Calculated values of density of states near the Fermi level and work function are given below for 11 films that contain cobalt. All calculations used PBE and were run in GPAW. The geometries used here are those obtained from an earlier relaxation with PBEsol.

<table>
<tr><th>crystal</th><th>crystal structure</th><th>film</th><th>DOS within 0.2 eV of the Fermi level (states/eV per atom)</th><th>work function (eV)</th></tr>
<tr><td>FeCo(10-10)</td><td>R-3m</td><td>3.6 Å</td><td>1.073</td><td>3.49</td></tr>
<tr><td>HfCo(110)</td><td>–</td><td>9 Å, Hf at the surface</td><td>0.669</td><td>3.92</td></tr>
<tr><td>HfCoNiSi2(100)</td><td>I-4m2</td><td>3.7 Å</td><td>0.624</td><td>4.38</td></tr>
<tr><td>CoRh(11-20)</td><td>R-3m</td><td>5.2 Å</td><td>1.370</td><td>4.51</td></tr>
<tr><td>Co4SiGe3(010)</td><td>Cm</td><td>5.5 Å</td><td>0.921</td><td>4.54</td></tr>
<tr><td>Co2NiRuSi4(001)</td><td>–</td><td>9 Å, Ni at the surface</td><td>0.693</td><td>4.62</td></tr>
<tr><td>CoCuSi2(010)</td><td>Pmn2_1</td><td>5.2 Å</td><td>0.786</td><td>4.65</td></tr>
<tr><td>TaCo3(111)</td><td>Cu3Au type</td><td>4.1 Å</td><td>1.775</td><td>4.71</td></tr>
<tr><td>Co2C(100)</td><td>Pnnm</td><td>6.5 Å</td><td>1.379</td><td>4.71</td></tr>
<tr><td>NbCo6Ge6(10-11)</td><td>P6/mmm</td><td>11.2 Å</td><td>0.719</td><td>4.76</td></tr>
<tr><td>CoP(001)</td><td>Pnma</td><td>10.9 Å</td><td>0.404</td><td>4.80</td></tr>
</table>

For work function, the extremes are CoP(001) at 4.80 eV and FeCo(10-10) at 3.49 eV, the former being the largest and the latter the smallest in the table. No clear trend links work function with density of states near the Fermi level across these crystals. Co2C(100) and NbCo6Ge6(10-11) have nearly the same work function (4.71 eV and 4.76 eV) but clearly different densities of states near the Fermi level (1.379 states/eV per atom and 0.719 states/eV per atom).